Data set of single layers: band gap, ionisation energy and electron affinity

This table lists the band gap, ionisation energy and electron affinity of 13 single layers. All values were calculated with r2SCAN+rVV10 in VASP. The crystal structures were relaxed beforehand with a different method, PBE.

```
crystal,band gap (eV),ionisation energy (eV),electron affinity (eV)
ZrSn3S8,1.064,6.974,5.911
WMoO4,1.206,6.833,5.627
Sc3SbTe6,0.815,5.802,4.987
HfSe2,0.967,5.931,4.964
ScSbTe2Se,0.666,5.340,4.674
ScSb3Te6,0.887,5.365,4.478
MoS2,1.762,6.144,4.381
WMoS4,1.831,6.052,4.221
WMoSe4,1.573,5.460,3.886
WMoTe4,1.160,4.965,3.805
MgSnO2,2.537,5.366,2.829
GeSn3O4,3.080,5.690,2.611
MgPbO2,2.758,4.695,1.937
```

Across the table, a larger band gap tends to go with a smaller electron affinity. ZrSn3S8 and ScSbTe2Se go against this tendency. ZrSn3S8 has the larger band gap of the two (1.064 eV against 0.666 eV), yet its electron affinity (5.911 eV) is larger than that of ScSbTe2Se (4.674 eV). GeSn3O4 has the largest band gap in the table, at 3.080 eV. The smallest band gap belongs to ScSbTe2Se, at 0.666 eV. On average, the band gap is 2.395 eV for the 4 crystals that contain oxygen, and 1.192 eV for the rest.